# Table of bulk modulus, elastic constant C11 and minimum optical phonon frequency for crystals of space group Fm-3m

All entries in the table come from PET-OMAD-S calculations in UPET and give the bulk modulus, elastic constant C11 and minimum optical phonon frequency of 12 crystals of space group Fm-3m.

\begin{tabular}{lrrr}
\hline
crystal & bulk modulus (GPa) & C11 (GPa) & min. optical phonon at Γ (cm⁻¹) \\
\hline
Ba2TiNbO6 & 169 & 312.68 & 121.3 \\
Ba2TiSnO6 & 158 & 279.64 & 118.5 \\
Li6MgCl8 & 29 & 50.99 & 109.7 \\
Ta3Nb & 169 & 197.63 & 95.3 \\
Sr6TiO8 & 96 & 184.28 & 71.6 \\
Rb2NaRhF6 & 42 & 84.03 & 62.4 \\
Sr6BiSbN2 & 51 & 113.03 & 35.4 \\
Sr6BiAsN2 & 42 & 106.91 & -33.9 \\
Sr6BiPN2 & 43 & 112.10 & -48.8 \\
Ba2YNbO6 & 140 & 282.26 & -90.6 \\
Ba2SbPS6 & 67 & 134.93 & -119.0 \\
ScBiH6 & 37 & 108.50 & -144.1 \\
\hline
\end{tabular}

Moving one element down its group does not change the bulk modulus in a consistent direction (Sr6BiPN2 43 GPa, Sr6BiAsN2 42 GPa, Sr6BiSbN2 51 GPa). A higher elastic constant C11 mostly goes with a higher bulk modulus, though not in every case. Ba2YNbO6 runs against this trend: its elastic constant C11 is higher than that of Ta3Nb (282.26 GPa against 197.63 GPa), yet its bulk modulus is lower (140 GPa against 169 GPa). The mean bulk modulus is 159 GPa among the 3 crystals that contain niobium and 63 GPa among the rest. The table reports phonon frequencies. Negative values correspond to imaginary frequencies and indicate that the structure cannot remain stable in this form.